Work function, surface energy and band gap for a set of films that contain arsenic

This table gives calculated values of the work function, surface energy and band gap for 9 films that contain arsenic. All values come from r2SCAN calculations run in GPAW 26.7.0.

```
crystal        crystal structure    film  work function (eV)  surface energy (J/m²)  band gap (eV)
FeAs2(100)                  Pnnm   7.9 Å               4.884                  2.266            0.0
TaAs2(100)                  C2/m   8.1 Å               4.787                  1.563            0.0
In3AsP2(100)              I4/mmm   5.9 Å               4.755                  0.793            0.0
ZrCuSiAs(100)             P4/nmm   5.5 Å               4.675                  1.861            0.0
MoAs2(100)                  C2/m  11.8 Å               4.612                  1.198            0.0
WAs(110)                  I4_1md   7.1 Å               4.522                  1.416            0.0
TaAs(110)                 I4_1md   3.6 Å               4.344                  1.838            0.0
BaRh2As2(101)             I4/mmm   7.7 Å               3.775                  0.761            0.0
KSnAs(10-10)              P6_3mc  10.7 Å               3.073                  0.636            0.0
```

Of all crystals in the table, FeAs2(100) has the highest surface energy (2.266 J/m²), and KSnAs(10-10) has the lowest surface energy (0.636 J/m²). The work function and the surface energy tend to move together in this table, although not every pair of crystals follows the pattern. One exception is In3AsP2(100), whose work function of 4.755 eV is larger than the 4.344 eV of TaAs(110), whilst its surface energy, 0.793 J/m², is lower than 1.838 J/m². TaAs2(100) and In3AsP2(100) have nearly the same work function (4.787 eV and 4.755 eV), but their surface energy differs clearly: 1.563 J/m² against 0.793 J/m².